## Band gaps for a set of crystals that contain oxygen

This table holds calculated band gaps for 9 crystals that contain oxygen. The calculations were done in Quantum ESPRESSO at the PBE level. The crystal structures had been relaxed with PBEsol before these calculations. Unlike the other columns, the mean atomic mass is taken from the formula, not from the calculations.

```
crystal   structure  mean atomic mass (u)  band gap (eV)
In3Cu5O4         Pm                  60.5           0.00
HfNbO4        I-4m2                  55.9           0.00
HfNbO4         P2_1                  55.9           0.00
In2O3          Ia-3                  55.5           1.17
HfTiO4     I4_1/amd                  48.4           3.68
Ni3O4         Fd-3m                  34.3           0.00
ScNbO4        P-4m2                  33.6           1.90
Mg3Zn5O8       P3m1                  33.0           1.22
LiNbO3         R-3c                  29.6           2.60
```

There is a tendency for the mean atomic mass to be lower when the band gap is larger. One exception is HfTiO4. Its band gap is larger than that of Mg3Zn5O8 (3.68 eV against 1.22 eV), and still its mean atomic mass, at 48.4 u, is higher than that of Mg3Zn5O8, at 33.0 u. In2O3 and Ni3O4 form a further exception. Of the two, In2O3 has the larger band gap, 1.17 eV versus 0.00 eV for Ni3O4. Its mean atomic mass, however, is higher: 55.5 u for In2O3 and 34.3 u for Ni3O4.